Calculated ionisation energy, minimum direct gap and electron affinity across films that contain magnesium

For 11 films that contain magnesium, the table reports ionisation energy, minimum direct gap and electron affinity. All entries come from LDA calculations run in SIESTA. Relaxation of the structures had been done with PBE ahead of these runs.

```
crystal,crystal structure,film,ionisation energy (eV),minimum direct gap (eV),electron affinity (eV)
SrMgF4(010),Cmc2_1,14.7 Å,8.0,6.09,1.876
MgO(11-20),P6_3/mmc,5.3 Å,5.5,3.10,2.427
MgSiN2(010),Pna2_1,9.7 Å,5.6,3.15,2.668
MgCO3(110),Pnma,9.4 Å,6.6,3.59,3.053
MgZn4S5(11-20),R3m,5.8 Å,6.2,2.89,3.309
MgCd2Te3(11-20),P3m1,4.7 Å,5.8,2.33,3.480
Mg3Se2S(11-20),P3m1,8.3 Å,6.4,2.80,3.598
BaMg2Sb2(10-11),P-3m1,11.2 Å,4.6,0.84,3.777
MgZnO2(11-20),P3m1,9.9 Å,6.0,2.09,3.876
MgHf2IN3(110),P4/mmm,4.5 Å,4.8,0.90,3.919
MgCd3HgTe5(100),Imm2,9.4 Å,5.4,1.30,4.135
```

Among all entries, MgCd3HgTe5(100) shows the largest electron affinity (4.135 eV) and SrMgF4(010) the smallest (1.876 eV). Crystals with a larger minimum direct gap mostly have a smaller electron affinity, though there are exceptions. Consider MgCO3(110) and MgO(11-20). Although the minimum direct gap of MgCO3(110) is larger (3.59 eV against 3.10 eV), its electron affinity is larger: 3.053 eV against 2.427 eV.